## Crystals that contain carbon: density and mean nearest-neighbour distance

This table holds calculated values of the density and mean nearest-neighbour distance for 11 crystals that contain carbon, obtained with PET-OMat-S in UPET. The mean atomic mass in the table is not a result of the calculations but follows from the formula.

```
crystal       structure  mean atomic mass (u)  density (g/cm³)  mean nearest-neighbour distance (Å)
Li2CO3           P6_3/m                  12.3            2.199                                1.546
K2PdC2            P-3m1                  41.7            2.808                                2.127
LiMoC2             R-3m                  31.7            4.953                                2.154
MgSb2C2           P-3m1                  58.4            5.131                                2.282
NbC               Pm-3m                  52.5            6.258                                2.186
Cr3FeC4            Pmmm                  32.5            6.433                                2.020
SiGe3PbC5           R3m                  51.3            6.525                                1.985
Hf3Nb3Al6C10      P-3m1                  49.8            7.070                                2.112
Hf4As4C          I4/mmm                 114.0            7.312                                2.506
HfTiC               R3m                  79.5            8.889                                2.177
WC            rock salt                  97.9           15.453                                2.191
```

Hf4As4C has the largest mean nearest-neighbour distance in the table, 2.506 Å, and Li2CO3 has the smallest, 1.546 Å. On the whole, the mean atomic mass rises with the mean nearest-neighbour distance, with some exceptions. LiMoC2 and SiGe3PbC5 go against this tendency: LiMoC2 has the larger mean nearest-neighbour distance (2.154 Å against 1.985 Å), yet its mean atomic mass is lower (31.7 u against 51.3 u). LiMoC2 and HfTiC have nearly the same mean nearest-neighbour distance, 2.154 Å and 2.177 Å, but their mean atomic mass differs clearly: 31.7 u against 79.5 u.